## Gallium vacancies: maximum shift of a host atom and outward shift of the neighbours

The table lists the maximum shift of a host atom and outward shift of the neighbours of 9 gallium vacancies, calculated with PET-OMAD-S in UPET.

```json
[
  {"crystal": "GaP", "crystal structure": "rock salt", "defect": "Ga vacancy, cell of 31 atoms", "max. shift of a host atom (Å)": 0.123, "mean outward shift of neighbours (Å)": 0.123},
  {"crystal": "Ga7Pt3", "crystal structure": "Im-3m", "defect": "Ga vacancy (7-fold site), cell of 39 atoms", "max. shift of a host atom (Å)": 0.247, "mean outward shift of neighbours (Å)": -0.016},
  {"crystal": "YTi2Ga4", "crystal structure": "I4/mmm", "defect": "Ga vacancy, cell of 27 atoms", "max. shift of a host atom (Å)": 0.133, "mean outward shift of neighbours (Å)": -0.023},
  {"crystal": "SrAl2Ga2", "crystal structure": "Imm2", "defect": "Ga vacancy (5-fold site), cell of 24 atoms", "max. shift of a host atom (Å)": 0.318, "mean outward shift of neighbours (Å)": -0.253},
  {"crystal": "Ga3SbAsP", "crystal structure": "Imm2", "defect": "Ga vacancy (next to 2 As and 2 P), cell of 29 atoms", "max. shift of a host atom (Å)": 0.371, "mean outward shift of neighbours (Å)": -0.255},
  {"crystal": "Ga2SbAs", "crystal structure": "P-4m2", "defect": "Ga vacancy, cell of 31 atoms", "max. shift of a host atom (Å)": 0.519, "mean outward shift of neighbours (Å)": -0.357},
  {"crystal": "Ga2BiSb", "crystal structure": "R3m", "defect": "Ga vacancy (next to 1 Bi and 3 Sb), cell of 27 atoms", "max. shift of a host atom (Å)": 0.514, "mean outward shift of neighbours (Å)": -0.378},
  {"crystal": "AlGa2Sb2As", "crystal structure": "Imm2", "defect": "Ga vacancy (next to 4 Sb), cell of 29 atoms", "max. shift of a host atom (Å)": 0.449, "mean outward shift of neighbours (Å)": -0.420},
  {"crystal": "AlGaBi2", "crystal structure": "P-4m2", "defect": "Ga vacancy, cell of 31 atoms", "max. shift of a host atom (Å)": 0.432, "mean outward shift of neighbours (Å)": -0.432}
]
```

The maximum shift of a host atom ranges from 0.123 Å for the Ga vacancy in GaP to 0.519 Å for the Ga vacancy in Ga2SbAs. A larger maximum shift of a host atom is mostly accompanied by a smaller outward shift of the neighbours. Compared with the Ga vacancy in AlGaBi2, the Ga vacancy in Ga2SbAs has a larger maximum shift of a host atom (0.519 Å against 0.432 Å), while its outward shift of the neighbours is larger (−0.357 Å against −0.432 Å). Averaged over the 4 crystals that contain antimony, the maximum shift of a host atom is 0.463 Å. The other crystals average 0.251 Å.